## Mean nearest-neighbour distance and surface energy of films with (10-10) faces

Calculations with MACE-MPA-0, performed in MACE, provide the mean nearest-neighbour distance and surface energy of the 15 films with (10-10) faces gathered in the following table.

| crystal | crystal structure | film | mean nearest-neighbour distance (Å) | surface energy (J/m²) |
|---|---|---|---|---|
| VP(10-10) | NiAs type | 10.7 Å | 2.3454 | 1.65 |
| NiPd(10-10) | P-3m1 | 4.6 Å | 2.4891 | 1.39 |
| CdS(10-10) | wurtzite | 3.6 Å | 2.4893 | 0.23 |
| CoRh(10-10) | NiAs type | 9.2 Å | 2.5331 | 1.97 |
| MgZnSe2(10-10) | P6_3mc | 7.2 Å | 2.4554 | 0.38 |
| TaNb5N6(10-10) | P-62m | 8.9 Å | 2.1501 | 2.43 |
| MnZnTe2(10-10) | P-3m1 | 7.1 Å | 2.7669 | 0.17 |
| Ta2C(10-10) | CdI2 type | 8.0 Å | 2.1390 | 3.19 |
| Zr2TiN3(10-10) | P-3m1 | 8.3 Å | 2.1063 | 2.43 |
| CdPbTe2(10-10) | R-3m | 5.2 Å | 2.9044 | 0.18 |
| Pb(10-10) | hcp | 12.0 Å | 3.4351 | 0.27 |
| Al2Co(10-10) | P-3m1 | 9.5 Å | 2.5187 | 1.14 |
| ZrVC2(10-10) | R-3m | 3.6 Å | 2.0758 | 2.62 |
| CoSn(10-10) | P6/mmm | 16.6 Å | 2.5552 | 1.24 |
| TiO(10-10) | P-62m | 16.0 Å | 2.0027 | 1.14 |

Of all entries, Ta2C(10-10) shows the highest surface energy and MnZnTe2(10-10) the lowest. The mean nearest-neighbour distance and the surface energy broadly move in opposite directions: where the mean nearest-neighbour distance is larger, the surface energy is usually lower. Not every pair follows this pattern. Although CoRh(10-10) has a larger mean nearest-neighbour distance than TiO(10-10), 2.5331 Å versus 2.0027 Å, its surface energy of 1.97 J/m² is higher than that of TiO(10-10), which is 1.14 J/m².